Results for crystals that contain silver: shear modulus, effective electron mass and bulk modulus

The table below gives the shear modulus, effective electron mass and bulk modulus of 7 crystals that contain silver, all calculated with PBE+D3 in SIESTA 5.4.2.

| crystal | structure | shear modulus (GPa) | electron mass (mₑ) | bulk modulus (GPa) |
|---|---|---|---|---|
| In2Ag3BiO6 | C2/m | 22 | 0.9 | 105.1 |
| InAgTeS | I2_12_12_1 | 12 | 0.1 | 49.1 |
| Li2Ag2TeSe | P4mm | 13 | 0.1 | 36.7 |
| CsAgF2 | P4/mmm | 12 | 0.5 | 33.5 |
| NaAgBrCl | R3m | 9 | 0.3 | 30.3 |
| K2Ag2TeSe | P4mm | 11 | 0.1 | 25.1 |
| InAgI4 | P2/m | 10 | 0.8 | 19.0 |

Of all the crystals here, In2Ag3BiO6 has the highest bulk modulus (105.1 GPa) and InAgI4 the lowest (19.0 GPa). In most cases a higher bulk modulus goes with a higher shear modulus, although there are exceptions. The trend breaks down for InAgTeS and Li2Ag2TeSe. Although InAgTeS has the higher bulk modulus of the two (49.1 GPa and 36.7 GPa), its shear modulus is lower than that of Li2Ag2TeSe (12 GPa and 13 GPa). Split the table into the 3 crystals that contain indium and the rest, and the mean bulk modulus is 57.7 GPa in the first group and 31.4 GPa in the second.